Crystals of space group C2/m and their longitudinal speed of sound, Poisson's ratio and transverse speed of sound

This covers 19 crystals of space group C2/m. For each one the table gives longitudinal speed of sound, Poisson's ratio and transverse speed of sound, calculated with PBEsol in GPAW.

| crystal | longitudinal speed of sound (km/s) | Poisson's ratio | transverse speed of sound (km/s) |
|---|---|---|---|
| MoSiGe | 7.370 | 0.1731 | 4.63 |
| GeO2 | 7.253 | 0.2946 | 3.91 |
| NbAs2 | 5.961 | 0.2159 | 3.59 |
| SiGe2 | 5.835 | 0.2189 | 3.50 |
| Mg | 5.993 | 0.2693 | 3.37 |
| Al3Cu | 6.135 | 0.3237 | 3.13 |
| Na2LiY3S6 | 5.280 | 0.2350 | 3.11 |
| NaLiS2 | 5.196 | 0.2280 | 3.08 |
| AlInCu2O4 | 6.252 | 0.3540 | 2.97 |
| SrCaCd4P4 | 4.646 | 0.2515 | 2.68 |
| SrCaMg4Sb4 | 4.365 | 0.2330 | 2.58 |
| Nb2O5 | 5.070 | 0.3272 | 2.57 |
| SiGePb | 3.822 | 0.2760 | 2.13 |
| Ta2O5 | 4.126 | 0.3350 | 2.06 |
| Mg3BiAs | 3.807 | 0.3173 | 1.97 |
| Rb4PdPtC4 | 3.641 | 0.3117 | 1.90 |
| K4NiPdAs4 | 3.240 | 0.2642 | 1.83 |
| K4AgAuAs2 | 2.986 | 0.2848 | 1.64 |
| Sr | 2.793 | 0.2671 | 1.57 |

- For longitudinal speed of sound, MoSiGe is at the top with 7.370 km/s. Sr is at the bottom with 2.793 km/s.
- There is a rough trend. A higher longitudinal speed of sound mostly comes with a higher transverse speed of sound.
- Compare AlInCu2O4 with SiGe2. AlInCu2O4 has a higher longitudinal speed of sound (6.252 km/s against 5.835 km/s). Its transverse speed of sound, though, is lower: 2.97 km/s against 3.50 km/s.
- The 4 crystals that contain germanium have a mean longitudinal speed of sound of 6.070 km/s. The others average 4.633 km/s.